Films with (001) faces: minimum direct gap and electron affinity

This table gathers the minimum direct gap and electron affinity of 7 films with (001) faces, all computed at the r2SCAN+D3(BJ) level with VASP 6.6.1. Relaxation of the crystal structures preceded these calculations and was carried out with r2SCAN.

```
crystal,crystal structure,film,minimum direct gap (eV),electron affinity (eV)
GeO2(001),P4_12_12,10.8 Å,2.760,5.6
SiGeO4(001),P-42_1m,11.2 Å,1.655,5.0
CdO(001),rock salt,4.7 Å,1.776,4.6
Sb2O3(001),Pccn,10.8 Å,2.256,3.3
PbF2(001),P4_12_12,10.0 Å,4.498,2.2
CaSO4(001),Cmcm,3.5 Å,6.183,1.5
MgF2(001),rutile,7.5 Å,6.915,1.3
```

As a rule, though not without exceptions, the electron affinity falls as the minimum direct gap rises. The tendency does not hold everywhere. For GeO2(001), the minimum direct gap is 2.760 eV, above the 1.776 eV of CdO(001), but the electron affinity of GeO2(001), 5.6 eV, is larger than that of CdO(001), 4.6 eV. Of all the entries, MgF2(001) shows the largest minimum direct gap and SiGeO4(001) the smallest: 6.915 eV against 1.655 eV.